**Crystals that contain oxygen: longitudinal speed of sound and minimum direct gap**

The table lists longitudinal speed of sound and minimum direct gap for 8 crystals that contain oxygen. All values were calculated with PBEsol in VASP 6.6.1.

```
crystal              longitudinal speed of sound (km/s)  minimum direct gap (eV)
RbO (P6_3/mmc)                                    3.273                      2.2
YInCd2O5 (P6_3/mmc)                               5.310                      1.0
ZrTiCd2O6 (R3)                                    5.727                      2.4
Mg3Zn2CdO6 (P31m)                                 6.208                      1.3
CeO2 (fluorite)                                   6.432                      2.1
MgSnO3 (R-3)                                      6.782                      2.9
Zr2GeSnO8 (Cmm2)                                  7.564                      2.5
Na2AlGaO4 (C2/m)                                  7.590                      4.0
```

At 7.590 km/s, the longitudinal speed of sound of Na2AlGaO4 is the highest in the table. The lowest is that of RbO, at 3.273 km/s. Where the minimum direct gap is larger, the longitudinal speed of sound is usually higher as well. The trend is not followed by RbO and Mg3Zn2CdO6. The minimum direct gap of RbO is larger (2.2 eV, against 1.3 eV for Mg3Zn2CdO6), while the longitudinal speed of sound of RbO, at 3.273 km/s, is lower than the 6.208 km/s of Mg3Zn2CdO6. One more exception concerns ZrTiCd2O6 and CeO2. The minimum direct gap is larger for ZrTiCd2O6 (2.4 eV) than for CeO2 (2.1 eV), while the longitudinal speed of sound of ZrTiCd2O6 (5.727 km/s) is lower than that of CeO2 (6.432 km/s).